Crystals of space group F-43m: transverse speed of sound, shear modulus and mean nearest-neighbour distance

The transverse speed of sound, shear modulus and mean nearest-neighbour distance shown here were calculated for 12 crystals of space group F-43m with GPAW 26.7.0 at the r2SCAN level. The mean atomic mass is not a calculated result. It follows from the chemical formula.

| crystal | transverse speed of sound (km/s) | mean atomic mass (u) | shear modulus (GPa) | mean nearest-neighbour distance (Å) |
|---|---|---|---|---|
| Li2AlPd | 2.752 | 36.82 | 33 | 2.633 |
| Li2ZnGe | 3.241 | 37.97 | 46 | 2.648 |
| Li2InNi | 2.380 | 46.85 | 30 | 2.670 |
| LaScAl4 | 3.352 | 48.63 | 45 | 2.943 |
| Li2CuSn | 2.655 | 49.03 | 37 | 2.717 |
| Li2AlPt | 2.390 | 58.99 | 41 | 2.612 |
| LiScRhSb | 2.907 | 69.14 | 59 | 2.781 |
| Li2CuPb | 2.013 | 71.16 | 29 | 2.772 |
| LiCoIrSi | 3.398 | 71.54 | 123 | 2.439 |
| LiMgPtSn | 2.314 | 86.26 | 46 | 2.793 |
| LiLuRhSb | 2.394 | 101.64 | 55 | 2.835 |
| CsRbPtI6 | 1.055 | 130.54 | 6 | 3.007 |

The shear modulus ranges from 6 GPa for CsRbPtI6 to 123 GPa for LiCoIrSi. In general, the shear modulus increases with the transverse speed of sound, though not in every case. The trend does not always hold. Li2AlPd has a higher transverse speed of sound than LiMgPtSn (2.752 km/s against 2.314 km/s), yet its shear modulus is lower: 33 GPa compared with 46 GPa. The transverse speed of sound hardly separates LaScAl4 (3.352 km/s) from LiCoIrSi (3.398 km/s), while the shear modulus does, with 45 GPa against 123 GPa.